All 6 crystals of two elements in the table were run with revPBE in SIESTA, and the columns give volume per atom, minimum direct gap, effective electron mass and density.

```
crystal    structure  volume per atom (Å³)  minimum direct gap (eV)  electron mass (mₑ)  density (g/cm³)
Ta3N5           Cmcm                13.114                    1.483               0.422              9.7
TiO2          P6_222                20.299                    3.375               1.201              2.2
GeO2          P6_222                17.207                    2.649               0.499              3.4
SnO2          P6_222                23.341                    1.757               0.558              3.6
MgTe        wurtzite                35.633                    2.499               0.185              3.5
AlP      zinc blende                21.195                    3.183               0.338              2.3
```

The ranking by density is the exact reverse of the ranking by minimum direct gap here. The highest density in the table belongs to Ta3N5 at 9.7 g/cm³, and the lowest to TiO2 at 2.2 g/cm³.